Data on band gaps for crystals of space group R3m that contain arsenic

The table below holds the band gaps of 8 crystals of space group R3m that contain arsenic, obtained from PBEsol+D3(BJ) calculations performed in GPAW. These calculations start from structures relaxed with r2SCAN. The mean atomic mass is not a calculated result but follows from the chemical formula.

| crystal | mean atomic mass (u) | band gap (eV) |
|---|---|---|
| SbAs | 98 | 0.000 |
| ZnGaAsS | 61 | 0.903 |
| Ga2AsP | 61 | 0.985 |
| GaInAsP | 73 | 0.000 |
| In2SbAs | 107 | 0.000 |
| Al2SbAs | 63 | 0.419 |
| GaBAsP | 47 | 0.628 |
| AlGaAsP | 51 | 1.212 |

For the 5 crystals that contain gallium, the band gap averages 0.746 eV, compared with 0.140 eV for the rest. A larger band gap mostly goes with a lower mean atomic mass. Ga2AsP departs from this trend: its band gap of 0.985 eV exceeds the 0.628 eV of GaBAsP, yet its mean atomic mass of 61 u is higher than the 47 u of GaBAsP.